For 8 point defects in crystals that contain tungsten, outward shift of the neighbours, maximum shift of a host atom and defect formation energy were calculated with SevenNet-l3i5 using SevenNet and are tabulated below.

```
crystal    crystal structure                                                      defect  mean outward shift of neighbours (Å)  max. shift of a host atom (Å)  defect formation energy (eV)
TaW3Si7Ge                 Cm                   W vacancy (site 2 of 3), cell of 35 atoms                                 -0.02                           0.05                           3.0
VWN2                P6_3/mmc                                 W vacancy, cell of 31 atoms                                 -0.01                           0.26                           1.4
W2Si3Ge                   Pm  Si-on-W antisite (next to 2 Ge and 8 Si), cell of 24 atoms                                  0.07                           0.11                           3.5
W2MoSi6                 C222                          Si-on-W antisite, cell of 36 atoms                                  0.10                           0.19                           3.2
WS2                        –                          W vacancy, sheet, cell of 35 atoms                                 -0.02                           0.05                           4.1
WMo3                  P4/mmm   W-on-Mo antisite (next to 4 Mo and 4 W), cell of 32 atoms                                  0.01                           0.01                           0.1
TaNbW2                  P2/m                          Nb-on-W antisite, cell of 32 atoms                                  0.02                           0.03                           0.0
Ta2WMoN4                P3m1                         Ta-on-Mo antisite, cell of 32 atoms                                 -0.01                           0.08                          -1.7
```

Mean outward shift of the neighbours: 0.05 Å for the 3 crystals that contain silicon, 0.00 Å for the rest. Here the outward shift of the neighbours says little about the maximum shift of a host atom.